# Poisson's ratio, shear modulus and bulk modulus of crystals that contain indium

All entries are calculated values: the Poisson's ratio, shear modulus and bulk modulus of 6 crystals that contain indium, computed with PBEsol using the unnamed code.

| crystal | structure | Poisson's ratio | shear modulus (GPa) | bulk modulus (GPa) |
|---|---|---|---|---|
| In2Ag2TeSe3 | C2 | 0.372 | 14.30 | 51 |
| AlInCu2SeS3 | P1 | 0.335 | 29.24 | 79 |
| InTlS2 | P6_3/mmc | 0.299 | 25.16 | 54 |
| ScInN2 | Imma | 0.253 | 115.60 | 195 |
| ScAlInN3 | P3m1 | 0.250 | 127.81 | 213 |
| YSc4InN6 | Cm | 0.226 | 131.33 | 196 |

A higher shear modulus is, for most entries, accompanied by a higher bulk modulus. This does not apply to every pair. YSc4InN6 has a higher shear modulus than ScAlInN3 (131.33 GPa and 127.81 GPa) and nevertheless a lower bulk modulus (196 GPa and 213 GPa).